**Results for crystals of the Cu3Au type: Poisson's ratio, elastic constant C11 and lattice parameter a**

For 14 crystals of the Cu3Au type, the Poisson's ratio, elastic constant C11 and lattice parameter a were calculated with MACE-MPA-0 using MACE, and the results are gathered in the following table. The column of mean atomic masses stands apart from the rest, as these values follow from the formula rather than from the calculations.

| crystal | Poisson's ratio | mean atomic mass (u) | C11 (GPa) | a (Å) |
|---|---|---|---|---|
| LaIn3 | 0.24 | 121 | 80.0 | 4.79 |
| CaIn3 | 0.25 | 96 | 50.3 | 4.73 |
| HfAl3 | 0.25 | 65 | 182.6 | 4.07 |
| Co3Ru | 0.27 | 69 | 315.9 | 3.61 |
| Rb3Sr | 0.30 | 86 | 4.5 | 6.88 |
| NbCo3 | 0.30 | 67 | 335.4 | 3.65 |
| ScIn3 | 0.31 | 97 | 83.9 | 4.54 |
| CaSn3 | 0.31 | 99 | 58.9 | 4.77 |
| GdPt3 | 0.33 | 186 | 250.6 | 4.16 |
| Ti3Zn | 0.34 | 52 | 123.8 | 4.01 |
| Fe3Mo | 0.34 | 66 | 206.1 | 3.59 |
| MnCu3 | 0.34 | 61 | 148.8 | 3.70 |
| Ag3Ru | 0.35 | 106 | 131.7 | 4.09 |
| LaBi3 | 0.45 | 191 | 53.6 | 5.01 |

No clear relation between the Poisson's ratio and the lattice parameter a emerges from these results. For the 3 crystals that contain indium, the Poisson's ratio averages 0.27, whereas for the remaining crystals it averages 0.33. The highest Poisson's ratio in the table is found for LaBi3, namely 0.45, and the lowest for LaIn3, namely 0.24.